## A table of calculated density of states near the Fermi level, surface energy and work function for films with (001) faces

The table lists the density of states near the Fermi level, surface energy and work function of 16 films with (001) faces, calculated with PBEsol in Quantum ESPRESSO.

```
crystal       crystal structure    film  DOS within 0.2 eV of the Fermi level (states/eV per atom)  surface energy (J/m²)  work function (eV)
WP(001)                    Pnma   6.2 Å                                                       0.78                  2.502                 4.9
ScGe(001)                  Cmcm  16.8 Å                                                       0.53                  1.380                 3.7
ReW2(001)                  Fmmm  19.9 Å                                                       0.85                  3.638                 5.0
CuAu2(001)                 C2/c   4.6 Å                                                       0.33                  1.129                 5.3
NiAu(001)                  C2/m   4.3 Å                                                       1.51                  1.590                 5.4
MgPb(001)                  Pmma  16.0 Å                                                       0.48                  0.484                 3.9
TiSiGe(001)                C2/c   8.6 Å                                                       0.81                  1.929                 3.9
Ru(001)                     fcc   5.6 Å                                                       1.68                  3.514                 5.0
MgFe2O3(001)             I4/mmm  12.9 Å                                                       0.50                  1.030                 3.3
TiGe2(001)                 Fddd   4.4 Å                                                       0.75                  1.585                 3.9
Zn2Al3(001)                Immm  21.2 Å                                                       0.36                  1.066                 4.2
In(001)                  I4/mmm   9.0 Å                                                       0.49                  0.495                 4.0
ZrSi(001)                  Pnma   7.9 Å                                                       0.86                  2.522                 4.0
Ta(001)                   Pm-3n   8.5 Å                                                       1.47                  2.979                 3.8
Ta2NbC3(001)               Cmcm   6.7 Å                                                       0.35                  1.812                 3.6
ScSi(001)                  Cmcm  12.7 Å                                                       0.66                  1.618                 3.7
```

The calculations placed ReW2(001) at the top of the range in surface energy, with 3.638 J/m², and MgPb(001) at the bottom, with 0.484 J/m². In general, a higher surface energy went together with a higher density of states near the Fermi level, although not in every case.

Against this tendency, the surface energy of WP(001) (2.502 J/m²) exceeded that of NiAu(001) (1.590 J/m²), while the density of states near the Fermi level of WP(001), at 0.78 states/eV per atom, was lower than that of NiAu(001), at 1.51 states/eV per atom. A close match in surface energy between NiAu(001) (1.590 J/m²) and TiGe2(001) (1.585 J/m²) was not reflected in the density of states near the Fermi level, which was 1.51 states/eV per atom and 0.75 states/eV per atom, respectively.